Log entry: maximum atomic spin moment and formation energy of crystals of space group Fmmm

Calculated values, PBE in VASP: maximum atomic spin moment and formation energy for 7 crystals of space group Fmmm, one row per crystal. The mean atomic mass is fixed by the formula, so it is not part of the calculated results.

| crystal | mean atomic mass (u) | max. spin moment of an atom (μB) | formation energy (eV/atom) |
|---|---|---|---|
| CoNi3Au2Sn2 | 108 | 0.7 | -0.05 |
| Mn7FeNi8 | 57 | 3.5 | -0.03 |
| Sr3Mn8B6 | 45 | 2.5 | -0.03 |
| CoPdB | 59 | 1.1 | 0.00 |
| Fe3Ni2 | 57 | 2.6 | 0.01 |
| MnFe2Co2 | 57 | 2.3 | 0.06 |
| In2Fe | 95 | 2.2 | 0.11 |

Of all rows, Mn7FeNi8 shows the largest maximum atomic spin moment, at 3.5 μB. The smallest maximum atomic spin moment belongs to CoNi3Au2Sn2, at 0.7 μB. I see a tendency for the maximum atomic spin moment to be smaller where the mean atomic mass is higher.

Compare Mn7FeNi8 and Sr3Mn8B6. The mean atomic mass of Mn7FeNi8 is higher (57 u against 45 u), and still its maximum atomic spin moment is larger (3.5 μB against 2.5 μB). I split the table: the 3 crystals that contain cobalt average 1.4 μB in maximum atomic spin moment, the remaining ones 2.7 μB.